### The volume per atom, Debye temperature and elastic constant C12 of crystals of four elements from calculation

Here we turn to 13 crystals of four elements. Their volume per atom, Debye temperature and elastic constant C12, as listed in the table, come from calculations with MACE-MPA-0 performed in MACE.

\begin{tabular}{lrrrr}
\hline
crystal & structure & volume per atom (Å³) & elastic Debye temperature (K) & C12 (GPa) \\
\hline
TiTa2VC4 & P4/mmm & 10.4 & 695.2 & 149.7 \\
Ti2MnZnO6 & R3 & 11.1 & 524.9 & 151.3 \\
TiV2Si2C5 & R3m & 11.5 & 659.0 & 143.3 \\
MgTi4CdO8 & F-43m & 11.7 & 410.5 & 136.6 \\
Na2TaNbO6 & R-3 & 12.3 & 442.8 & 68.0 \\
TaNb2AlCo8 & R3m & 12.5 & 391.5 & 177.0 \\
LiYHf2O6 & P4/mmm & 13.4 & 441.4 & 70.3 \\
KLaHf2O6 & Fm-3m & 14.0 & 482.5 & 83.0 \\
Li4ZnAg2Si & R3m & 15.2 & 315.7 & 29.2 \\
In2NiCu2Au & P3m1 & 15.8 & 196.1 & 94.8 \\
GaCu2BS4 & I-42m & 16.6 & 377.6 & 76.4 \\
LaInRh2Pb & I4mm & 23.6 & 136.6 & 72.3 \\
ZnCdHgSe3 & P3m1 & 28.2 & 171.3 & 32.3 \\
\hline
\end{tabular}

The highest Debye temperature in the table, 695.2 K, belongs to TiTa2VC4, whereas LaInRh2Pb has the lowest, 136.6 K. The table shows a general tendency for the volume per atom to decrease with increasing Debye temperature, even if individual crystals depart from it. A comparison of KLaHf2O6 with MgTi4CdO8 runs the other way. With 482.5 K against 410.5 K, the Debye temperature of KLaHf2O6 is higher, while its volume per atom, 14.0 Å³ against 11.7 Å³, is larger. The 4 crystals that contain titanium have a mean Debye temperature of 572.4 K, compared with 328.4 K for the rest.